# Calculated work function and density of states near the Fermi level for films with (110) faces

The table contains 11 films with (110) faces together with their work function and density of states near the Fermi level, which were calculated with optB88-vdW in CP2K. The atomic positions and cell shapes came from an earlier relaxation with PBE.

| crystal | crystal structure | film | work function (eV) | DOS within 0.2 eV of the Fermi level (states/eV per atom) |
|---|---|---|---|---|
| LuPtBi(110) | half-Heusler | 11.8 Å | 3.96 | 0.199 |
| TiTaC2(110) | P4/mmm | 11.0 Å | 4.06 | 0.331 |
| Ti2CN(110) | P4/mmm | 6.4 Å | 3.85 | 0.327 |
| MoSiGe(110) | I4mm | 7.0 Å | 4.38 | 0.712 |
| Hf2CuPt(110) | P4/mmm | 4.7 Å | 4.29 | 1.319 |
| W4Mo(110) | C2/m | 4.2 Å | 4.66 | 1.029 |
| Ti3Mo4(110) | C2/m | 4.2 Å | 4.52 | 1.440 |
| ZrTiSi4(110) | F222 | 6.4 Å | 4.18 | 0.527 |
| LiGa2Ru(110) | Heusler | 8.6 Å | 4.47 | 0.389 |
| Pt3Ir(110) | P4/mmm | 7.9 Å | 5.89 | 1.603 |
| ZrN(110) | rock salt | 6.5 Å | 3.29 | 0.500 |

I found that a larger work function usually went together with a higher density of states near the Fermi level. This did not hold for LuPtBi(110) and ZrN(110). The work function of LuPtBi(110) was larger, 3.96 eV against 3.29 eV, yet its density of states near the Fermi level was lower, 0.199 states/eV per atom against 0.500 states/eV per atom.

A second departure from the tendency appeared for LiGa2Ru(110) against Hf2CuPt(110). The larger work function belonged to LiGa2Ru(110) (4.47 eV, compared with 4.29 eV for Hf2CuPt(110)), but the density of states near the Fermi level we calculated for LiGa2Ru(110) (0.389 states/eV per atom) is lower than that for Hf2CuPt(110) (1.319 states/eV per atom). Ti3Mo4(110) and LiGa2Ru(110) had almost the same work function (4.52 eV and 4.47 eV), but their density of states near the Fermi level differed clearly, at 1.440 states/eV per atom and 0.389 states/eV per atom.